I used VASP with PBEsol to calculate the longitudinal speed of sound, lattice parameter a and static permittivity of 9 crystals with the spinel structure. The table collects the results.

```
crystal,longitudinal speed of sound (km/s),a (Å),static relative permittivity
Ge2SiN4,9.5,8.073,15.65
Mg2SiO4,9.8,8.077,7.79
ZnAl2O4,8.6,8.098,8.84
MgAl2O4,9.5,8.106,8.16
ZnGa2O4,7.0,8.352,11.06
MgGa2O4,7.4,8.365,10.12
CdAl2O4,7.4,8.394,9.41
Li2MoO4,5.6,8.395,10.83
HfZn2O4,5.5,8.648,12.52
```

The lattice parameter a of HfZn2O4, 8.648 Å, is the largest in the table, and that of Ge2SiN4, 8.073 Å, is the smallest. The lattice parameter a and the longitudinal speed of sound tend to move in opposite directions, with some exceptions.

I note CdAl2O4 and ZnGa2O4 as one departure from the rule. The lattice parameter a of CdAl2O4 (8.394 Å) is larger than that of ZnGa2O4 (8.352 Å), and still its longitudinal speed of sound, 7.4 km/s, is higher than 7.0 km/s. The longitudinal speed of sound of CdAl2O4 is 7.4 km/s and that of Li2MoO4 is 5.6 km/s, although the lattice parameter a of the two hardly differs (8.394 Å and 8.395 Å).